We calculated the density and minimum optical phonon frequency of 12 crystals that contain selenium with PBEsol, using GPAW 26.7.0. The values are collected below.

| crystal | density (g/cm³) | min. optical phonon at Γ (cm⁻¹) |
|---|---|---|
| K2Se (antifluorite) | 2.4 | 122 |
| BeCdSeS (R3m) | 4.7 | 64 |
| Na2Li2TeSe (R3m) | 3.0 | 56 |
| CsLiSe (P4/nmm) | 4.3 | 56 |
| MgCuSe2 (P-6m2) | 4.7 | 52 |
| ZnCd2SeS2 (I-4m2) | 5.1 | 43 |
| RbK3Na4Se4 (P-43m) | 2.6 | 40 |
| MgScSe2I (I-4m2) | 4.1 | 35 |
| MnHgTeSe (P3m1) | 6.6 | 27 |
| Cd3HgSe2S2 (P3m1) | 5.9 | 24 |
| GeSnTeSe (Cm) | 6.3 | 16 |
| Sn3TeSe2 (I4/mmm) | 6.4 | −33 |

The density and the minimum optical phonon frequency tend to move in opposite directions: where the density is higher, the minimum optical phonon frequency is usually lower. BeCdSeS and RbK3Na4Se4 break the pattern. BeCdSeS has the higher density, 4.7 g/cm³ to 2.6 g/cm³, but its minimum optical phonon frequency is higher, 64 cm⁻¹ to 40 cm⁻¹.

The same happens for MgCuSe2 compared with MgScSe2I. With 4.7 g/cm³ against 4.1 g/cm³, MgCuSe2 has the higher density of the two, while its minimum optical phonon frequency (52 cm⁻¹) is higher than that of MgScSe2I (35 cm⁻¹). Of all entries, MnHgTeSe reaches the highest density with 6.6 g/cm³, while K2Se stays at 2.4 g/cm³, the lowest value listed.

Negative values here are imaginary frequencies rather than real ones, and they indicate that the structure is unstable in this form.